Computed Debye temperature, maximum zone-centre phonon frequency without LO shift and shear modulus, crystals of space group Cmmm

This table collects Debye temperature, maximum zone-centre phonon frequency without LO shift and shear modulus for 10 crystals of space group Cmmm, all obtained from PET-OMat-S calculations in UPET.

| crystal | elastic Debye temperature (K) | max. phonon at Γ, no LO shift (cm⁻¹) | shear modulus (GPa) |
|---|---|---|---|
| MgAl3 | 425.42 | 314.89 | 27.42 |
| RuSiS4 | 448.44 | 432.07 | 50.10 |
| Cu3Ru | 380.97 | 260.09 | 68.07 |
| TiMo3 | 383.66 | 244.92 | 73.05 |
| AlMo | 447.10 | 355.26 | 74.04 |
| MnNi2Pt | 376.85 | 262.95 | 83.72 |
| Cr5Fe | 545.03 | 306.99 | 105.09 |
| Ag2Ir3Ru5 | 370.77 | 216.46 | 109.37 |
| V8N5 | 672.91 | 698.12 | 115.28 |
| TaW5 | 332.67 | 209.26 | 119.47 |

Sorting by Debye temperature shows a tendency: a higher Debye temperature is usually paired with a higher maximum zone-centre phonon frequency without LO shift. TiMo3 departs from the tendency relative to MnNi2Pt: a higher Debye temperature (383.66 K against 376.85 K) with a lower maximum zone-centre phonon frequency without LO shift (244.92 cm⁻¹ against 262.95 cm⁻¹). The maximum zone-centre phonon frequency without LO shift is highest for V8N5, at 698.12 cm⁻¹, and lowest for TaW5, at 209.26 cm⁻¹.